This table presents the density of states near the Fermi level, distance to the site's neighbours and maximum atomic spin moment of 12 point defects in crystals that contain iron. The values were computed with PBEsol using VASP 6.6.1.

```
crystal     crystal structure                      defect  DOS within 0.4 eV of the Fermi level (states/eV per atom)  mean distance to neighbours (Å)  max. spin moment of an atom (μB)
FeOsSb3As                  Pm                     8.33% P                                                       0.42                            2.636                              0.44
Fe3Co2Ni7                Pmmm                    14.3% Au                                                       0.91                            2.565                              2.81
FeCo7                  P4/mmm                    3.57% Au                                                       1.15                            2.538                              2.54
Fe5Co2Ni3              P4/mmm                      20% Zn                                                       1.03                            2.523                              2.59
MnFeCo3Ni3               P4mm                    16.7% Pd                                                       1.23                            2.517                              2.75
FeCo5                   P-6m2                      20% Al                                                       1.10                            2.494                              2.27
FeNi3                  I4/mmm  Ga-doped, cell of 32 atoms                                                       1.00                            2.493                              2.74
Fe2Co3Ni3               P-4m2                    16.7% Al                                                       0.93                            2.491                              2.69
ZrFe2             cubic Laves  Co-doped, cell of 24 atoms                                                       1.00                            2.451                              1.73
LiFeAs                 P4/nmm  Ge-doped, cell of 24 atoms                                                       0.62                            2.346                              1.11
Ba2NbFeO6              P4/mmm                     8.33% F                                                       0.25                            2.165                              3.41
AlFe2B2                  Cmmm                       25% C                                                       0.49                            1.652                              1.26
```

Within this set, the maximum atomic spin moment does not follow the density of states near the Fermi level in any recognizable way. Splitting the table into the 5 crystals that contain nickel and the remainder gives mean maximum atomic spin moments of 2.72 μB and 1.82 μB, respectively. The maximum atomic spin moment is largest for Ba2NbFeO6 with 8.33% F, with 3.41 μB, and smallest for FeOsSb3As with 8.33% P, with 0.44 μB.